For 15 films with (110) faces, the table reports the work function, density of states near the Fermi level and net spin moment per atom. These are calculated values: Quantum ESPRESSO was used with PBEsol throughout.

```
crystal          crystal structure                     film  work function (eV)  DOS within 0.2 eV of the Fermi level (states/eV per atom)  net moment per atom (μB)
V2MnFe(110)                 P4/mmm                    4.0 Å                4.72                                                      1.036                       0.1
ZnAlGa2Co4(110)                  –   8 Å, Zn at the surface                4.90                                                      0.886                       0.1
CoCuSi(110)                      –   8 Å, Cu at the surface                4.73                                                      0.719                       0.1
VPtSi(110)                       –   8 Å, Si at the surface                4.64                                                      0.814                       0.3
CoNiB(110)                    Fmmm                    7.1 Å                4.85                                                      0.979                       0.4
Ni2AuPt(110)                     –   8 Å, Au at the surface                5.27                                                      1.406                       0.4
AlCoCu(110)           half-Heusler                    7.7 Å                4.46                                                      0.789                       0.5
Ni3Pd(110)                    Pmmm                    6.2 Å                5.18                                                      1.790                       0.7
MnAl2Cu(110)                P4/mmm                    4.0 Å                4.59                                                      0.599                       0.8
Co3Pt2Si(110)                    –  11 Å, Si at the surface                4.62                                                      1.279                       0.8
FeNiPt2(110)                  Pmmm                    4.3 Å                5.28                                                      1.160                       1.2
CoNi(110)                   P4/mmm                    5.2 Å                4.96                                                      1.562                       1.3
MnNiSb(110)           half-Heusler                    8.2 Å                4.43                                                      0.366                       1.3
Co5Ni2(110)                      –   9 Å, Ni at the surface                4.64                                                      1.221                       1.4
MnAu2(110)                  I4/mmm                    4.7 Å                4.81                                                      0.564                       1.5
```

The work function hardly separates Ni2AuPt(110) (5.27 eV) from FeNiPt2(110) (5.28 eV), whereas the net spin moment per atom does: 0.4 μB for Ni2AuPt(110) and 1.2 μB for FeNiPt2(110). In this table, the work function and the net spin moment per atom show no clear relation to each other.